**Crystals that contain phosphorus and their calculated mean nearest-neighbour distances**

For 10 crystals that contain phosphorus, we calculated the mean nearest-neighbour distances with LAK, using VASP 6.6.1, and collect the results in the following table. Unlike the other columns, the mean atomic mass does not come from the calculations but simply from the formula.

| crystal | structure | mean atomic mass (u) | mean nearest-neighbour distance (Å) |
|---|---|---|---|
| GaIn3As3P | Pmm2 | 83.74 | 2.5921 |
| MgCo6P4 | P-6m2 | 45.62 | 2.2704 |
| AlBP2 | Pmn2_1 | 24.93 | 2.0859 |
| Y2CuPSe2 | I-4m2 | 71.71 | 2.6379 |
| TaP | I4_1md | 105.96 | 2.5441 |
| Ca2LaPC | P4mm | 52.41 | 2.4868 |
| Al2GaP3 | P3m1 | 36.10 | 2.3811 |
| InP2N3 | Cm | 36.46 | 1.7515 |
| Al5BP6 | P3m1 | 27.63 | 2.2788 |
| RuP2 | Pnnm | 54.34 | 2.2771 |

Among the crystals in the table, Y2CuPSe2 has the largest mean nearest-neighbour distance (2.6379 Å) and InP2N3 has the smallest mean nearest-neighbour distance (1.7515 Å). In most cases, a larger mean nearest-neighbour distance goes together with a higher mean atomic mass. Y2CuPSe2 is an exception to this trend: its mean nearest-neighbour distance is larger than that of TaP (2.6379 Å against 2.5441 Å), yet its mean atomic mass is lower (71.71 u against 105.96 u).